For 6 crystals of three elements I calculated the volume per atom and minimum direct gap with PBEsol+D3(BJ), using SIESTA. The results are in the table. Unlike the other columns, the mean atomic mass came from the formula alone.

| crystal | structure | volume per atom (Å³) | minimum direct gap (eV) | mean atomic mass (u) |
|---|---|---|---|---|
| SrMg2Bi2 | P-3m1 | 30.203 | 0.6 | 111 |
| Al4Se3S | P3m1 | 22.971 | 2.3 | 47 |
| Zn5Se2S3 | R3m | 19.842 | 1.8 | 58 |
| Mg3TeC | Pm-3m | 17.359 | 0.7 | 43 |
| LuGaO3 | P6_3/mmc | 11.789 | 2.7 | 59 |
| Ga3AlN4 | I-42m | 11.068 | 2.5 | 37 |

The volume per atom and the minimum direct gap tended to move in opposite directions: where the volume per atom was larger, the minimum direct gap was mostly smaller. This did not hold for Al4Se3S compared with Mg3TeC. With a larger volume per atom of 22.971 Å³ against 17.359 Å³, Al4Se3S still had a larger minimum direct gap, 2.3 eV against 0.7 eV. In terms of volume per atom, SrMg2Bi2 was at the top with 30.203 Å³ and Ga3AlN4 at the bottom with 11.068 Å³.